We calculated the mean nearest-neighbour distance and density of states near the Fermi level for 15 films that contain silicon with LDA in GPAW. The results are given in the table.

| crystal | crystal structure | film | mean nearest-neighbour distance (Å) | DOS within 0.2 eV of the Fermi level (states/eV per atom) |
|---|---|---|---|---|
| ScCoSi(010) | Pnma | 3.9 Å | 2.265 | 0.929 |
| TaSiGe(010) | Fdd2 | 8.7 Å | 2.571 | 0.815 |
| TiSi2(001) | Fddd | 8.4 Å | 2.486 | 0.719 |
| WSi2(110) | I4/mmm | 4.5 Å | 2.517 | 0.707 |
| TaSi2(0001) | P6_222 | 10.9 Å | 2.560 | 0.694 |
| SrSi(100) | – | 9 Å, Sr at the surface | 2.783 | 0.670 |
| TiTaSi2Ge2(110) | F222 | 8.4 Å | 2.533 | 0.623 |
| Hf2V3Si10(001) | – | 10 Å, Hf at the surface | 2.472 | 0.609 |
| TiWSi4(110) | F222 | 4.0 Å | 2.532 | 0.603 |
| MoSi2(001) | – | 8 Å, Si at the surface | 2.508 | 0.504 |
| VW3Si3Ge2(100) | – | 12 Å, V at the surface | 2.487 | 0.477 |
| NiPdSiGe(010) | Pmn2_1 | 11.1 Å | 2.336 | 0.452 |
| Al2Ir3Si4(111) | – | 10 Å, Al at the surface | 2.400 | 0.434 |
| NbSi2(001) | I4/mmm | 8.2 Å | 2.515 | 0.372 |
| BaSi2(11-20) | P6/mmm | 10.2 Å | 2.705 | 0.319 |

- Reading down the column, we found the largest mean nearest-neighbour distance for SrSi(100) (2.783 Å) and the smallest mean nearest-neighbour distance for ScCoSi(010) (2.265 Å).
- Comparing the columns for mean nearest-neighbour distance and density of states near the Fermi level revealed no clear tendency in either direction.
- A useful comparison was that of TiTaSi2Ge2(110) with NbSi2(001). Their mean nearest-neighbour distances of 2.533 Å and 2.515 Å were almost equal, while their densities of states near the Fermi level of 0.623 states/eV per atom and 0.372 states/eV per atom were not.